# Calculated maximum zone-centre phonon frequency without LO shift, shear modulus and transverse speed of sound of crystals of space group Pmm2 that contain phosphorus

Below are 15 crystals of space group Pmm2 that contain phosphorus with their maximum zone-centre phonon frequency without LO shift, shear modulus and transverse speed of sound. The values come from GFN1-xTB calculations run in tblite.

| crystal | max. phonon at Γ, no LO shift (cm⁻¹) | shear modulus (GPa) | transverse speed of sound (km/s) |
|---|---|---|---|
| B3AsP2 | 763 | 132.7 | 5.91 |
| B4SbAsP2 | 743 | 115.8 | 4.96 |
| Al3BAsP3 | 581 | 37.5 | 3.64 |
| Al3BAs2P2 | 564 | 38.5 | 3.41 |
| Al8As7P | 407 | 28.7 | 2.79 |
| Al4As3P | 404 | 30.5 | 2.95 |
| Al5InAs4P2 | 404 | 25.7 | 2.60 |
| Al3Ga3AsP5 | 401 | 33.8 | 3.22 |
| Al5InP6 | 400 | 31.9 | 3.44 |
| Al3In3AsP5 | 398 | 26.6 | 2.64 |
| Al4AsP3 | 397 | 35.9 | 3.67 |
| AlGa5As4P2 | 347 | 27.8 | 2.51 |
| GaIn5BiP5 | 343 | 18.9 | 1.94 |
| In3As2P | 336 | 16.4 | 1.76 |
| In4As3P | 327 | 15.2 | 1.68 |

The shear modulus is highest for B3AsP2, at 132.7 GPa, and lowest for In4As3P, at 15.2 GPa. The transverse speed of sound mostly follows the shear modulus. A higher shear modulus usually comes with a higher transverse speed of sound.

Al3BAs2P2 and Al4AsP3 go against this. Although Al3BAs2P2 has the higher shear modulus of the two (38.5 GPa and 35.9 GPa), its transverse speed of sound of 3.41 km/s is lower than the 3.67 km/s of Al4AsP3. Splitting the table helps here. The 4 crystals that contain boron have a mean shear modulus of 81.1 GPa, the others one of 26.5 GPa.